Calculations with SevenNet-l3i5 in SevenNet gave the formation energy, mean nearest-neighbour distance and density shown here. The table contains 14 crystals of three elements. The column with the mean atomic mass comes from the formula alone.

| crystal | structure | formation energy (eV/atom) | mean atomic mass (u) | mean nearest-neighbour distance (Å) | density (g/cm³) |
|---|---|---|---|---|---|
| Hg5Te4S | R3m | -0.143 | 155 | 2.79 | 7.345 |
| Zr2VRe3 | P6_3/mmc | -0.380 | 132 | 2.74 | 12.592 |
| InNiAg | P3m1 | -0.008 | 94 | 2.62 | 9.230 |
| TaNiSi | half-Heusler | -0.441 | 89 | 2.44 | 9.956 |
| Al2Hg3S6 | R3 | -0.534 | 77 | 2.36 | 5.017 |
| Ni3IrSi4 | Pm | -0.561 | 60 | 2.32 | 7.749 |
| Ti2TaN3 | Immm | -1.526 | 53 | 2.14 | 8.784 |
| LaNbO4 | P2/c | -3.092 | 49 | 2.02 | 5.806 |
| Na6ZnSn2 | C2/m | -0.185 | 49 | 3.01 | 2.799 |
| ScTaO4 | P2/c | -3.191 | 48 | 1.97 | 6.694 |
| YGa3O6 | R3 | -2.202 | 39 | 1.99 | 5.883 |
| Ti3GaN4 | P3m1 | -1.171 | 34 | 1.97 | 4.635 |
| Ti4AlN3 | P6_3/mmc | -1.527 | 33 | 2.19 | 4.725 |
| CaMg4Sc | F-43m | -0.015 | 30 | 3.18 | 1.943 |

- As a rule, a higher mean atomic mass comes with a higher density. The trend is clear but not strict.
- Hg5Te4S and TaNiSi form an exception. The mean atomic mass of Hg5Te4S is 155 u, against 89 u for TaNiSi. The density of Hg5Te4S is 7.345 g/cm³, which is lower than the 9.956 g/cm³ of TaNiSi.
- The lower density of Hg5Te4S comes from the room its atoms take up. Its volume per atom is 34.94 Å³, against 14.89 Å³ for TaNiSi. The heavier atoms of Hg5Te4S do not offset this. Density is mass over volume, so this is the entire reason.
- The comparison of Al2Hg3S6 with ScTaO4 gives another counterexample. For mean atomic mass, the values are 77 u for Al2Hg3S6 and 48 u for ScTaO4, so the mean atomic mass of Al2Hg3S6 is higher. For density, the values are 5.017 g/cm³ for Al2Hg3S6 and 6.694 g/cm³ for ScTaO4, so the density of Al2Hg3S6 is lower.
- Density is mean atomic mass over volume per atom. Al2Hg3S6 has heavier atoms than ScTaO4. Its volume per atom is larger, at 25.52 Å³ against 11.99 Å³. This outweighs the mass, so Al2Hg3S6 is less dense.
- The density ranges from 1.943 g/cm³ for CaMg4Sc to 12.592 g/cm³ for Zr2VRe3.